Crystals that contain silicon: density and mean nearest-neighbour distance

This section reports the density and mean nearest-neighbour distance of 14 crystals that contain silicon. The values were computed at the SevenNet-l3i5 level using SevenNet 0.13.0. Mean atomic masses are taken from the formula of each crystal.

| crystal | mean atomic mass (u) | density (g/cm³) | mean nearest-neighbour distance (Å) |
|---|---|---|---|
| ZrHfW2Si2 (P-62m) | 116 | 11.49 | 2.615 |
| Pt8Si7Ge (Pm) | 114 | 12.15 | 2.455 |
| Ta3Si2Ge4 (C2) | 99 | 10.33 | 2.608 |
| PtSi2 (fluorite) | 84 | 8.61 | 2.506 |
| SiGe2Sn (Cm) | 73 | 4.77 | 2.476 |
| Ce2NiSi3 (P-6m2) | 71 | 6.09 | 2.581 |
| ZrHfSi4 (F222) | 64 | 6.45 | 2.667 |
| Si2GeSn (P3m1) | 62 | 4.17 | 2.485 |
| YFe2Si2 (I4/mmm) | 51 | 5.68 | 2.430 |
| SiGe (P-6m2) | 50 | 3.80 | 2.397 |
| Si5Ge3 (Cm) | 45 | 3.44 | 2.392 |
| SiGeSn2O8 (Imm2) | 39 | 6.00 | 1.874 |
| ZrTi3Si8 (C222) | 38 | 4.31 | 2.581 |
| Mg4ZrSiO8 (C2/m) | 25 | 3.67 | 1.922 |

The table shows a tendency for the mean atomic mass to grow as the density grows. The tendency does not hold for SiGeSn2O8 and Si2GeSn. Of the two, SiGeSn2O8 has the higher density, at 6.00 g/cm³ compared with 4.17 g/cm³. Its mean atomic mass, however, is lower: 39 u compared with 62 u. The density of Si2GeSn is lower than that of SiGeSn2O8 despite its heavier atoms. The explanation lies in the volume per atom. For Si2GeSn it is 24.663 Å³, and for SiGeSn2O8 it is 10.758 Å³. Density is the mean atomic mass divided by this volume, so the larger volume of Si2GeSn accounts for the difference. ZrHfSi4 and SiGe2Sn likewise do not follow the tendency. With 6.45 g/cm³, ZrHfSi4 has a higher density than SiGe2Sn, which reaches 4.77 g/cm³. The mean atomic mass of ZrHfSi4 is nonetheless lower, at 64 u against 73 u. Heavier atoms do not make SiGe2Sn denser than ZrHfSi4. The atoms of SiGe2Sn occupy more room, 25.429 Å³ per atom compared with 16.393 Å³. Because density is mean atomic mass over volume per atom, the larger volume leads to the lower density. The density ranges from 3.44 g/cm³ for Si5Ge3 to 12.15 g/cm³ for Pt8Si7Ge.